### Computed elastic constant C33, band gap, longitudinal speed of sound and transverse speed of sound of crystals of three elements

For 6 crystals of three elements, the table gives the elastic constant C33, band gap, longitudinal speed of sound and transverse speed of sound. These values come from calculations with PBEsol, carried out in VASP. Calculations with PBEsol generally underestimate band gaps relative to measured ones.

| crystal | C33 (GPa) | band gap (eV) | longitudinal speed of sound (km/s) | transverse speed of sound (km/s) |
|---|---|---|---|---|
| ZrMoC2 (P4/mmm) | 660.53 | 0.00 | 8.35 | 4.935 |
| TiTaCo6 (P-6m2) | 482.37 | 0.00 | 6.25 | 3.371 |
| AlNi2Cu (P4/mmm) | 238.75 | 0.00 | 6.31 | 3.421 |
| GaInN2 (P-4m2) | 220.03 | 0.29 | 6.23 | 3.340 |
| AlAgS2 (I-42d) | 88.60 | 1.83 | 5.07 | 2.301 |
| NaLiSe (P4/nmm) | 55.69 | 2.45 | 4.43 | 2.600 |

The elastic constant C33 and the band gap tend to run against each other. Where the elastic constant C33 is higher, the band gap is mostly smaller.